We calculated the mean nearest-neighbour distance, bulk modulus, elastic constant C11 and formation energy of 11 crystals of space group P-4m2 with PET-MAD-S 1.6. The calculations were run in UPET. The results are in the table.

| crystal | mean nearest-neighbour distance (Å) | bulk modulus (GPa) | C11 (GPa) | formation energy (eV/atom) |
|---|---|---|---|---|
| GePb3 | 2.8300 | 37.5 | 57.76 | 0.2167 |
| Hg6Te5S | 2.7866 | 40.5 | 62.97 | −0.2009 |
| Na2MgZnAs2 | 2.7495 | 41.5 | 91.33 | −0.6855 |
| ZnCdTe2 | 2.7049 | 42.3 | 70.26 | −0.5778 |
| SiGeSn2 | 2.6264 | 54.1 | 91.44 | 0.0927 |
| Y3Ge2F | 2.6184 | 68.3 | 95.94 | −1.4011 |
| Zn2PbP2 | 2.6011 | 70.3 | 83.05 | 0.0596 |
| InCuSe2 | 2.4726 | 58.8 | 96.53 | −0.5545 |
| GeSn2C | 2.3490 | 79.8 | 127.49 | 0.5922 |
| BeHgS2 | 2.2536 | 75.5 | 122.84 | −0.6722 |
| ZrHfN2F2 | 2.2269 | 222.8 | 318.96 | −2.6117 |

In most cases, a larger mean nearest-neighbour distance goes with a lower bulk modulus. There may be exceptions. An exception is Y3Ge2F. Its mean nearest-neighbour distance is larger than that of InCuSe2, at 2.6184 Å against 2.4726 Å. Its bulk modulus is higher, though, at 68.3 GPa against 58.8 GPa. The bulk modulus is highest for ZrHfN2F2, at 222.8 GPa. It is lowest for GePb3, at 37.5 GPa.